# Maximum shift of a host atom and outward shift of the neighbours for point defects in crystals that contain bromine

7 point defects in crystals that contain bromine are listed below with their maximum shift of a host atom and outward shift of the neighbours. All values were calculated with PET-OMat-S in UPET.

| crystal | crystal structure | defect | max. shift of a host atom (Å) | mean outward shift of neighbours (Å) |
|---|---|---|---|---|
| MoSBr | F-43m | Br-on-Mo antisite, cell of 24 atoms | 0.6 | 0.5 |
| TiPBr | – | Br vacancy, sheet, cell of 35 atoms | 0.3 | 0.2 |
| Cs4PBr | R-3m | P vacancy, cell of 23 atoms | 0.3 | 0.2 |
| Cs2InAgBr6 | Fm-3m | Ag-on-In antisite, cell of 40 atoms | 0.1 | 0.1 |
| K2BrCl | P4/mmm | Cl-on-Br antisite, cell of 32 atoms | 0.1 | -0.1 |
| Mg4AsBr3Cl2 | P-62m | Cl-on-Br antisite, cell of 30 atoms | 0.1 | -0.1 |
| CsAlBr4 | Pnma | Br vacancy (site 2 of 3), cell of 23 atoms | 0.9 | -0.2 |

Across these crystals, the maximum shift of a host atom does not follow the outward shift of the neighbours in any clear way. Of all entries, the Br-on-Mo antisite in MoSBr shows the largest outward shift of the neighbours (0.5 Å) and the Br vacancy in CsAlBr4 the smallest outward shift of the neighbours (-0.2 Å).